### Calculated band gaps of crystals that contain oxygen

Below are the band gaps of 10 crystals that contain oxygen, as calculated using PW91 in FLEUR. The crystal structures were relaxed beforehand with PBE. Mean atomic mass is included for reference. It is set by the formula and is not a calculated quantity.

| crystal | band gap (eV) | mean atomic mass (u) |
|---|---|---|
| YAlO3 (Pnma) | 5.71 | 32.8 |
| LiTaO3 (R-3) | 4.50 | 47.2 |
| TaAlO4 (P-4m2) | 3.06 | 45.3 |
| YTaO4 (P-4m2) | 2.45 | 55.6 |
| Ba2HfTiO6 (P4/mmm) | 1.79 | 59.7 |
| MnNi6O8 (R-3m) | 0.98 | 35.7 |
| In2MoO6 (P4_2/mnm) | 0.88 | 46.8 |
| WMoO4 (Cmmm) | 0.00 | 57.3 |
| NaNbO2 (R-3m) | 0.00 | 37.0 |
| NaNbO2 (P3m1) | 0.00 | 37.0 |

LiTaO3 and In2MoO6 are almost level on mean atomic mass, at 47.2 u and 46.8 u, yet the band gap is 4.50 eV for the one and 0.88 eV for the other. Comparing mean atomic mass with band gap across the table shows no obvious pattern. Averaged over the 3 crystals that contain tantalum, the band gap is 3.34 eV. For the others the mean is 1.34 eV.